Electron affinity and ionisation energy of sheets that contain selenium

Using Quantum ESPRESSO with PBEsol, we computed the electron affinity and ionisation energy of 9 sheets that contain selenium, and the table reports the results. The crystal structures had been relaxed with PBE before these calculations.

| crystal | electron affinity (eV) | ionisation energy (eV) |
|---|---|---|
| InCuSe2 | 4.325 | 5.27 |
| WMoSe4 | 3.824 | 5.29 |
| WMoSe2S2 | 3.945 | 5.52 |
| VSe2 | 5.475 | 5.56 |
| HfSe2 | 4.995 | 5.62 |
| ZrHf3Se8 | 5.088 | 5.63 |
| Hf3Se5S | 5.021 | 5.71 |
| Hf4PtSe2S8 | 4.993 | 5.96 |
| TiSe2 | 5.693 | 6.21 |

Of all entries, TiSe2 shows the highest ionisation energy and InCuSe2 the lowest, at 6.21 eV and 5.27 eV respectively. In general, the electron affinity is larger where the ionisation energy is higher, with some exceptions. An example that departs from the trend is Hf4PtSe2S8. Its ionisation energy of 5.96 eV lies above the 5.56 eV of VSe2, yet its electron affinity is smaller: 4.993 eV against 5.475 eV.